For 11 crystals of space group Pmm2 that contain antimony, the table gives the Debye temperature, lattice parameter a and shear modulus. These are calculated values, obtained with SevenNet-l3i5 in SevenNet.

| crystal | elastic Debye temperature (K) | a (Å) | shear modulus (GPa) |
|---|---|---|---|
| Al3GaSb2As2 | 262.1 | 4.24 | 23 |
| TaNb3Sb2As2 | 287.7 | 3.57 | 48 |
| Al5InSb2As4 | 271.6 | 4.20 | 24 |
| In2Ni6BiSb | 203.8 | 4.18 | 22 |
| Al4SbAsP2 | 362.0 | 4.04 | 32 |
| In6Sb3AsP2 | 200.9 | 4.46 | 19 |
| Cu5Ag7Sn3Sb | 149.4 | 4.63 | 12 |
| AlSb3As4 | 203.7 | 4.06 | 18 |
| Al3BSb2As2 | 283.6 | 3.98 | 25 |
| In3SbAsP | 213.9 | 4.41 | 21 |
| In3Sb2P | 190.7 | 4.51 | 17 |

There is a general tendency for a higher Debye temperature to go with a higher shear modulus. Do not expect it to hold for every pair. A case that breaks the pattern is Al4SbAsP2. Its Debye temperature of 362.0 K is higher than the 287.7 K of TaNb3Sb2As2, and yet its shear modulus, at 32 GPa, is lower than the 48 GPa of TaNb3Sb2As2. Among these crystals, 8 contain arsenic. Their mean Debye temperature is 260.7 K, while the rest have a mean Debye temperature of 181.3 K.